Table of mean nearest-neighbour distance, formation energy and density for crystals that contain copper

For 8 crystals that contain copper I calculated the mean nearest-neighbour distance, formation energy and density with PBE+D3(BJ), using VASP, and collected the results below. The mean atomic mass column isn't a calculated result. It follows directly from the formula.

```json
[
  {"crystal": "In2Cu2Au3SnBi", "structure": "P3m1", "mean nearest-neighbour distance (Å)": 2.716, "formation energy (eV/atom)": 0.02, "density (g/cm³)": 10.73, "mean atomic mass (u)": 141.70},
  {"crystal": "AlCuTe2", "structure": "I-42d", "mean nearest-neighbour distance (Å)": 2.580, "formation energy (eV/atom)": -0.25, "density (g/cm³)": 5.33, "mean atomic mass (u)": 86.43},
  {"crystal": "CuSbPCl", "structure": "P3m1", "mean nearest-neighbour distance (Å)": 2.545, "formation energy (eV/atom)": -0.17, "density (g/cm³)": 5.12, "mean atomic mass (u)": 62.93},
  {"crystal": "CuSbP2Se6", "structure": "C2", "mean nearest-neighbour distance (Å)": 2.306, "formation energy (eV/atom)": -0.10, "density (g/cm³)": 5.04, "mean atomic mass (u)": 72.11},
  {"crystal": "GaCuSeS", "structure": "P-3m1", "mean nearest-neighbour distance (Å)": 2.384, "formation energy (eV/atom)": -0.20, "density (g/cm³)": 4.95, "mean atomic mass (u)": 61.08},
  {"crystal": "CuCl", "structure": "wurtzite", "mean nearest-neighbour distance (Å)": 2.287, "formation energy (eV/atom)": -0.39, "density (g/cm³)": 4.32, "mean atomic mass (u)": 49.50},
  {"crystal": "CuS2", "structure": "P6_3/mmc", "mean nearest-neighbour distance (Å)": 2.243, "formation energy (eV/atom)": 0.05, "density (g/cm³)": 4.07, "mean atomic mass (u)": 42.56},
  {"crystal": "MgCuS2", "structure": "P-6m2", "mean nearest-neighbour distance (Å)": 2.328, "formation energy (eV/atom)": -0.62, "density (g/cm³)": 3.27, "mean atomic mass (u)": 37.99}
]
```

The largest mean nearest-neighbour distance belongs to In2Cu2Au3SnBi (2.716 Å), the smallest to CuS2 (2.243 Å). Crystals with a larger mean nearest-neighbour distance mostly have a higher density as well, though not in every case. This does not hold for MgCuS2 and CuCl, though: the mean nearest-neighbour distance of MgCuS2 is larger (2.328 Å compared with 2.287 Å), yet its density is lower than that of CuCl (3.27 g/cm³ compared with 4.32 g/cm³).